### Crystals that contain chlorine: band gap, volume per atom and density

For 7 crystals that contain chlorine, the band gap, volume per atom and density shown below come from calculations with RPBE+D3, run in GPAW 26.7.0. The mean atomic mass is not a result of the calculations. It follows directly from the chemical formula.

| crystal | structure | band gap (eV) | volume per atom (Å³) | density (g/cm³) | mean atomic mass (u) |
|---|---|---|---|---|---|
| CuAg2Br2Cl | P3m1 | 0.2 | 21.88 | 6.003 | 79.09 |
| Be2BiCl | P3m1 | 0.0 | 21.04 | 5.178 | 65.61 |
| AgCl | rock salt | 1.1 | 22.32 | 5.331 | 71.66 |
| NaLiCl2O8 | Amm2 | 5.6 | 13.36 | 2.370 | 19.07 |
| Na2CuBr2Cl | P3m1 | 1.5 | 23.43 | 3.601 | 50.80 |
| NaClO4 | Cmcm | 5.5 | 14.35 | 2.362 | 20.41 |
| Mg2PCl | P3m1 | 1.9 | 21.64 | 2.206 | 28.76 |

By and large, the higher the mean atomic mass, the higher the density. Not every pair fits. With a mean atomic mass of 28.76 u, Mg2PCl is ahead of NaLiCl2O8 at 19.07 u, but its density of 2.206 g/cm³ is lower than the 2.370 g/cm³ of NaLiCl2O8. Despite the heavier atoms of Mg2PCl, its density falls below that of NaLiCl2O8. The reason is that each of its atoms takes up 21.64 Å³, compared with 13.36 Å³ for NaLiCl2O8. Split the table in two. The 3 crystals that contain sodium average 2.778 g/cm³ in density, the remainder 4.679 g/cm³.